For this exercise we take 8 point defects in crystals that contain carbon and tabulate their distance to the site's neighbours, substitution energy, density of states near the Fermi level and change in volume per atom, values that were calculated with PBEsol using the unnamed plane-wave code.

```
crystal  crystal structure                      defect  mean distance to neighbours (Å)  substitution energy (eV)  DOS within 0.4 eV of the Fermi level (states/eV per atom)  change in volume (%)
Y2CS                  R-3m  Si-doped, cell of 28 atoms                            2.716                     0.487                                                      0.205                  3.09
Ni3C                  R-3c  Mn-doped, cell of 32 atoms                            1.873                     0.070                                                      0.612                  0.35
Nb2GaC            P6_3/mmc  Sn-doped, cell of 32 atoms                            2.999                     0.301                                                      0.411                  1.17
GeSn2C              Pmn2_1   N-doped, cell of 32 atoms                            2.262                    -0.834                                                      0.153                  0.17
Si2GeC                P3m1  Sb-doped, cell of 36 atoms                            2.472                     1.584                                                      0.258                  1.65
Ti3W3C5                 Cm  Hf-doped, cell of 33 atoms                            2.186                     0.295                                                      0.355                  1.31
Ti2GaC            P6_3/mmc  Sn-doped, cell of 32 atoms                            2.957                    -0.290                                                      0.356                  1.10
HfTaCN                  Cm  Zr-doped, cell of 24 atoms                            2.278                     0.018                                                      0.256                  0.29
```

As a rule, though not without exceptions, a larger change in volume per atom goes together with a higher substitution energy in this table. Si-doped Y2CS and Sb-doped Si2GeC go against this tendency. Si-doped Y2CS has the larger change in volume per atom (3.09 % against 1.65 %), yet its substitution energy is lower: 0.487 eV against 1.584 eV. The substitution energy is highest for Sb-doped Si2GeC, at 1.584 eV, and lowest for N-doped GeSn2C, at -0.834 eV.